# Crystals that contain silicon, densities of states at the Fermi level from calculation

Table contents: densities of states at the Fermi level of 6 crystals that contain silicon, from AM05 calculations performed with VASP. All structures had been relaxed with PBE prior to these calculations. Mean atomic mass is determined by the formula and was not computed.

```json
[
  {"crystal": "CoSi2", "structure": "fluorite", "mean atomic mass (u)": 38.37, "DOS at the Fermi level (states/eV per atom)": 0.35},
  {"crystal": "Ti6Si2B", "structure": "P-62m", "mean atomic mass (u)": 39.35, "DOS at the Fermi level (states/eV per atom)": 0.61},
  {"crystal": "NbSi2", "structure": "Fddd", "mean atomic mass (u)": 49.69, "DOS at the Fermi level (states/eV per atom)": 0.32},
  {"crystal": "Ni4SiGe3", "structure": "R3", "mean atomic mass (u)": 60.09, "DOS at the Fermi level (states/eV per atom)": 0.32},
  {"crystal": "Pd4SiGe3", "structure": "R3", "mean atomic mass (u)": 83.96, "DOS at the Fermi level (states/eV per atom)": 0.34},
  {"crystal": "Pt4SiGe3", "structure": "R3", "mean atomic mass (u)": 128.29, "DOS at the Fermi level (states/eV per atom)": 0.24}
]
```

The density of states at the Fermi level ranges from 0.24 states/eV per atom for Pt4SiGe3 to 0.61 states/eV per atom for Ti6Si2B. In most cases the density of states at the Fermi level is lower where the mean atomic mass is higher. For Pd4SiGe3 and NbSi2 the trend does not hold: Pd4SiGe3 has the higher mean atomic mass (83.96 u, 49.69 u for NbSi2), and its density of states at the Fermi level of 0.34 states/eV per atom is higher than the 0.32 states/eV per atom of NbSi2. The density of states at the Fermi level averages 0.30 states/eV per atom over the 3 entries that contain germanium and 0.43 states/eV per atom over all other entries. The density of states at the Fermi level neither rises nor falls consistently in the series Ni4SiGe3 0.32 states/eV per atom, Pd4SiGe3 0.34 states/eV per atom, Pt4SiGe3 0.24 states/eV per atom.